# Calculated density of states near the Fermi level, distance to the site's neighbours and change in volume per atom of point defects in crystals that contain indium

Using r2SCAN in the unnamed plane-wave code, we calculate the density of states near the Fermi level, distance to the site's neighbours and change in volume per atom for each of 9 point defects in crystals that contain indium. The table shows the values.

```
crystal   crystal structure                      defect  DOS within 0.4 eV of the Fermi level (states/eV per atom)  mean distance to neighbours (Å)  change in volume (%)
GaInSe3                 R3c                      25% Ge                                                      0.137                             2.70                   1.1
GaInTe2              P4/mmm                    12.5% Pb                                                      0.388                             3.12                   1.0
Sc3InN                Pm-3m  Cd-doped, cell of 35 atoms                                                      0.435                             3.14                   0.0
Ca2In8Ag             P4/mmm  Ge-doped, cell of 44 atoms                                                      0.406                             3.28                  -0.5
InAg3            Cu3Au type  Mg-doped, cell of 32 atoms                                                      0.295                             2.97                   0.4
In                      hcp  Hg-doped, cell of 36 atoms                                                      0.464                             3.33                  -0.2
InTe              rock salt  Sn-doped, cell of 32 atoms                                                      0.430                             3.14                   0.5
In4Te3                 R-3m  Pb-doped, cell of 28 atoms                                                      0.389                             3.22                   1.3
InPt7                 Fm-3m  Ag-doped, cell of 32 atoms                                                      0.980                             2.81                  -0.5
```

For the remaining crystals the mean change in volume per atom is 0.1 %, while for the 3 that contain tellurium it is 0.9 %. The change in volume per atom tends to fall as the density of states near the Fermi level rises: where the density of states near the Fermi level is higher, the change in volume per atom is mostly smaller. Cd-doped Sc3InN and Ge-doped Ca2In8Ag go against this tendency: Cd-doped Sc3InN has the higher density of states near the Fermi level (0.435 states/eV per atom against 0.406 states/eV per atom), yet its change in volume per atom is larger, 0.0 % against -0.5 %.